On the bulk modulus, mean nearest-neighbour distance and shear modulus of crystals that contain oxygen

The following table gives the bulk modulus, mean nearest-neighbour distance and shear modulus of 6 crystals that contain oxygen. Every value in it was calculated with r2SCAN in VASP.

| crystal | bulk modulus (GPa) | mean nearest-neighbour distance (Å) | shear modulus (GPa) |
|---|---|---|---|
| AlInO2 (I4mm) | 116.2 | 1.980 | 43.0 |
| CaGe2PbO6 (Fm-3m) | 199.9 | 2.055 | 128.5 |
| SrGe2PbO6 (Fm-3m) | 193.0 | 2.072 | 127.7 |
| KLaHf2O6 (P4/mmm) | 183.4 | 2.202 | 101.6 |
| Bi2TeO2 (I4/mmm) | 79.8 | 2.564 | 35.0 |
| Ca6SnPbO2 (Fm-3m) | 59.3 | 2.621 | 50.5 |

As a rough rule, the larger the mean nearest-neighbour distance, the lower the bulk modulus, with some exceptions. Not every pair fits. For SrGe2PbO6 and AlInO2 the mean nearest-neighbour distance is 2.072 Å and 1.980 Å, the bulk modulus 193.0 GPa and 116.2 GPa, so SrGe2PbO6 has the higher bulk modulus in spite of its larger mean nearest-neighbour distance. At one end of the range in mean nearest-neighbour distance stands Ca6SnPbO2 with 2.621 Å, at the other AlInO2 with 1.980 Å.